For 15 crystals that contain indium, the shear modulus, mean nearest-neighbour distance and Poisson's ratio were calculated with MACE-MPA-0, using MACE, and are collected in the table that follows.

```
crystal              shear modulus (GPa)  mean nearest-neighbour distance (Å)  Poisson's ratio
GaIn3P4 (Amm2)                     30.82                               2.4941            0.306
Ga2In5Sb7 (R3m)                    19.02                               2.7874            0.306
InAgO (P4/mmm)                      6.69                               2.3080            0.461
YScInN3 (P2/m)                     99.70                               2.3370            0.249
Sc2Ga3In3O12 (R3)                  66.55                               2.0246            0.318
AlInAg2Te4 (P222_1)                12.56                               2.7468            0.348
In3CoNi2 (Cmmm)                    43.03                               2.6338            0.293
Ga2In4AsP5 (Cm)                    30.82                               2.4672            0.306
In5SbAs4 (I-4m2)                   19.18                               2.7067            0.326
Sc3GaIn2N6 (R3)                    46.90                               2.0566            0.322
Ti3InN4 (Pm-3m)                   125.92                               2.1928            0.285
Ga4InAs5 (R3m)                     26.94                               2.5010            0.297
ScInB2O6 (R32)                     72.14                               1.5429            0.292
AlInCu2Se4 (P-3m1)                 10.72                               2.3686            0.407
Ga2In3P5 (Imm2)                    33.99                               2.4576            0.298
```

A higher Poisson's ratio is generally accompanied by a lower shear modulus in this table. One exception is Sc2Ga3In3O12. Its Poisson's ratio of 0.318 exceeds the 0.297 of Ga4InAs5, while its shear modulus, at 66.55 GPa, is higher than that of Ga4InAs5, at 26.94 GPa. If we separate the 3 crystals that contain nitrogen from the rest, we find a mean shear modulus of 90.84 GPa for them and of 31.04 GPa for the others.